The table holds the maximum atomic spin moment and gap between filled and empty levels of 14 point defects in crystals that contain barium. All values are my own calculations with HSE06, run in the unnamed code. The crystal structures were relaxed beforehand with r2SCAN, not with the method used here.

| crystal | crystal structure | defect | max. spin moment of an atom (μB) | gap between filled and empty levels (eV) |
|---|---|---|---|---|
| BaNiO2 | Cmcm | Cu-doped, cell of 32 atoms | 0.650 | 2.631 |
| BaSi2 | Pnma | Ti-doped, cell of 24 atoms | 1.271 | 0.000 |
| Ba2ZrTiO6 | Pmm2 | V-doped, cell of 40 atoms | 0.769 | 2.923 |
| BaWO4 | I4_1/a | Cs-doped, cell of 24 atoms | 0.231 | 0.223 |
| Ba4Zr3SnO12 | P4/mmm | Zr vacancy (site 1 of 2), cell of 39 atoms | 0.636 | 0.000 |
| Ba4Zr3O10 | I4/mmm | Cs-doped, cell of 34 atoms | 0.467 | 0.000 |
| BaGeB2O6 | R-3 | Ga-doped, cell of 70 atoms | 0.084 | 0.253 |
| BaTiO3 | Amm2 | Mo-doped, cell of 40 atoms | 1.150 | 1.038 |
| Ba3V2O8 | R-3m | Zr-doped, cell of 26 atoms | 0.443 | 1.770 |
| Ba3MoO6 | C2/m | Lu-doped, cell of 40 atoms | 0.309 | 0.026 |
| Ba2ZrO4 | I4/mmm | Cs-doped, cell of 35 atoms | 0.495 | 0.248 |
| Ba3In2SeO5 | P4/mmm | Bi-doped, cell of 44 atoms | 0.585 | 0.000 |
| BaO2 | I4/mmm | Si-doped, cell of 24 atoms | 0.181 | 1.564 |
| Ba2LaRuO6 | P-1 | Ir-doped, cell of 40 atoms | 1.898 | 1.235 |

There is no clear tendency linking the maximum atomic spin moment to the gap between filled and empty levels among these crystals. The largest maximum atomic spin moment here belongs to Ir-doped Ba2LaRuO6, at 1.898 μB. At the other end is Ga-doped BaGeB2O6, with 0.084 μB.